Overview of crystals of space group P4/mmm with calculated density and mean nearest-neighbour distance

We calculate the density and mean nearest-neighbour distance of 7 crystals of space group P4/mmm with r2SCAN, using the unnamed code, and collect the values in the table below.

| crystal | density (g/cm³) | mean nearest-neighbour distance (Å) |
|---|---|---|
| CsKF2 | 3.68 | 2.866 |
| LiSbSe2 | 5.21 | 2.762 |
| Sr2NbSbO6 | 5.69 | 2.204 |
| YSb2BrO4 | 6.06 | 2.341 |
| In6Pt | 8.56 | 2.919 |
| LiCdPd5Pt | 11.66 | 2.724 |
| Ta3W | 17.32 | 2.811 |

Across these crystals, knowing the mean nearest-neighbour distance tells little about the density. The 3 crystals that contain antimony have a mean density of 5.65 g/cm³, the others a mean of 10.30 g/cm³. These results do not establish that every crystal listed can be synthesised. Some are known only as calculated structures.